# Electron–phonon coupling constant, mean nearest-neighbour distance and phonon-limited resistivity at 300 K across crystals of space group P-6m2

This screening covered 19 crystals of space group P-6m2. Their electron–phonon coupling constant, mean nearest-neighbour distance and phonon-limited resistivity at 300 K were computed with PBEsol in the unnamed plane-wave code and are collected in the table. Mean atomic masses were not computed in this study but derived from the formulas.

| crystal | electron–phonon coupling λ | mean atomic mass (u) | mean nearest-neighbour distance (Å) | resistivity from phonons at 300 K (μΩ cm) |
|---|---|---|---|---|
| TaNb5N6 | 0.19 | 60.79 | 2.19 | 17 |
| TaNbCo6 | 0.20 | 78.43 | 2.45 | 12 |
| TaCo6Mo | 0.22 | 78.81 | 2.45 | 15 |
| ZrHfC2 | 0.22 | 73.43 | 2.31 | 13 |
| Ir3Ru3W2 | 0.23 | 155.94 | 2.69 | 11 |
| TaRh6Mo | 0.27 | 111.80 | 2.68 | 13 |
| ZrWC2 | 0.29 | 74.77 | 2.21 | 23 |
| InCu6Sn | 0.32 | 76.85 | 2.59 | 7 |
| Hf2CN | 0.40 | 95.75 | 2.25 | 24 |
| ZrTaN2 | 0.41 | 75.05 | 2.21 | 21 |
| TiTaN2 | 0.41 | 64.21 | 2.15 | 21 |
| Nb3MoN4 | 0.42 | 53.84 | 2.17 | 35 |
| HfTaN2 | 0.42 | 96.86 | 2.21 | 21 |
| Ir3Mo | 0.43 | 168.15 | 2.69 | 13 |
| Ti3MoN4 | 0.45 | 36.95 | 2.12 | 41 |
| Ti2W3N5 | 0.45 | 71.73 | 2.14 | 47 |
| Zr3NbN4 | 0.48 | 52.83 | 2.24 | 30 |
| Ta3MoN4 | 0.54 | 86.85 | 2.20 | 27 |
| Zr5C2N3 | 0.81 | 52.22 | 2.31 | 64 |

On the whole, the higher the phonon-limited resistivity at 300 K, the larger the electron–phonon coupling constant. TaNb5N6 goes against the trend when set beside InCu6Sn. Its phonon-limited resistivity at 300 K is higher, 17 μΩ cm against 7 μΩ cm, while its electron–phonon coupling constant is smaller, 0.19 against 0.32. The tendency fails for ZrWC2 and Ir3Mo as well. Although ZrWC2 is the one with the higher phonon-limited resistivity at 300 K, at 23 μΩ cm versus 13 μΩ cm, its electron–phonon coupling constant of 0.29 is smaller than the 0.43 of Ir3Mo. The highest phonon-limited resistivity at 300 K in the table, 64 μΩ cm, is found for Zr5C2N3. At the other end, InCu6Sn has the lowest phonon-limited resistivity at 300 K, 7 μΩ cm. The 11 crystals that contain nitrogen have a mean phonon-limited resistivity at 300 K of 32 μΩ cm, compared with 13 μΩ cm for the rest.